Computed degree of spin polarisation near the Fermi level and net spin moment per atom for crystals of two elements

The table below lists the degree of spin polarisation near the Fermi level and net spin moment per atom of 7 crystals of two elements, all calculated with LDA (VWN) in FLEUR MaX-R8.1. All calculations start from crystal structures relaxed with LDA.

| crystal | structure | degree of spin polarisation (%) | net moment per atom (μB) |
|---|---|---|---|
| DyY | R-3m | 78.47 | 2.4 |
| DyY | WC type | 75.65 | 2.3 |
| FeCo | CsCl type | 63.63 | 2.2 |
| Fe3Co | Cmmm | 5.01 | 2.0 |
| FeNi | CsCl type | 80.35 | 1.6 |
| FePd | CsCl type | 85.02 | 1.6 |
| Co2B | I4/mcm | 46.92 | 0.5 |

In this table, the net spin moment per atom and the degree of spin polarisation near the Fermi level show no clear relation to each other. Of all the crystals in the table, DyY (R-3m) has the largest net spin moment per atom at 2.4 μB, while Co2B has the smallest net spin moment per atom at 0.5 μB.